Table of mean nearest-neighbour distance, density and minimum optical phonon frequency: crystals of space group I-4m2 that contain tellurium

We ran PET-OMAD-S calculations in UPET 0.3.1 for 9 crystals of space group I-4m2 that contain tellurium, and the table shows the resulting mean nearest-neighbour distance, density and minimum optical phonon frequency.

```
crystal,mean nearest-neighbour distance (Å),density (g/cm³),min. optical phonon at Γ (cm⁻¹)
ZnCd2Te3,2.7295,5.805,38
KLiZnTe2,2.9017,4.420,70
PbSb2Te4,3.0287,6.814,-88
MgZn2Te3,2.6626,5.013,48
KLiCdTe2,3.0191,4.567,59
GeBiAsTe4,2.9288,6.966,-127
In2CuAsTe2,2.6027,5.897,42
KLiHgTe2,3.0283,5.582,47
Zn4BeTe5,2.5770,5.633,43
```

- Crystals with a higher minimum optical phonon frequency tend to have a lower density, though not in every case.
- The trend does not hold for In2CuAsTe2 and ZnCd2Te3. In2CuAsTe2 has a higher minimum optical phonon frequency than ZnCd2Te3 (42 cm⁻¹ and 38 cm⁻¹). Its density of 5.897 g/cm³ is still higher than the 5.805 g/cm³ of ZnCd2Te3.
- Of all entries, KLiZnTe2 has the lowest density and GeBiAsTe4 the highest, at 4.420 g/cm³ and 6.966 g/cm³ respectively.

A quick reminder about the table: imaginary phonon frequencies are listed as negative numbers, and any of them means the structure is not stable in this form.